Crystals that contain aluminium: calculated band gaps

Calculations with AM05 in Quantum ESPRESSO 7.5 provided the band gaps of the 12 crystals that contain aluminium listed here. The structures used here had been relaxed with r2SCAN in a previous step. The mean atomic mass is not a calculated result but follows directly from the formula.

| crystal | mean atomic mass (u) | band gap (eV) |
|---|---|---|
| AlGaIn2Sb2As2 (Cm) | 90.0 | 0.00 |
| InAlN2 (I-42d) | 42.5 | 1.31 |
| AlCoCuW (P4mm) | 83.3 | 0.00 |
| Sc3Al3Ga2N8 (Pm) | 29.2 | 2.75 |
| InAlN2 (Pna2_1) | 42.5 | 1.55 |
| Y2AlN3 (Immm) | 41.1 | 0.55 |
| Al3B2As3P2 (R3m) | 38.9 | 0.52 |
| AlGa4Sb3N2 (R3m) | 69.9 | 0.00 |
| AlBP2 (P-4m2) | 24.9 | 0.59 |
| Ti4AlInC2 (P-6m2) | 44.7 | 0.00 |
| AlIn2N3 (Immm) | 49.8 | 0.82 |
| Al3SbAsP (P3m1) | 51.4 | 0.51 |

The 6 crystals that contain nitrogen have a mean band gap of 1.16 eV. For the others, the mean is 0.27 eV. Crystals with a larger band gap mostly have a lower mean atomic mass. InAlN2 (Pna2_1) does not follow this tendency: its band gap is larger than that of AlBP2 (1.55 eV compared with 0.59 eV), yet its mean atomic mass is higher (42.5 u compared with 24.9 u).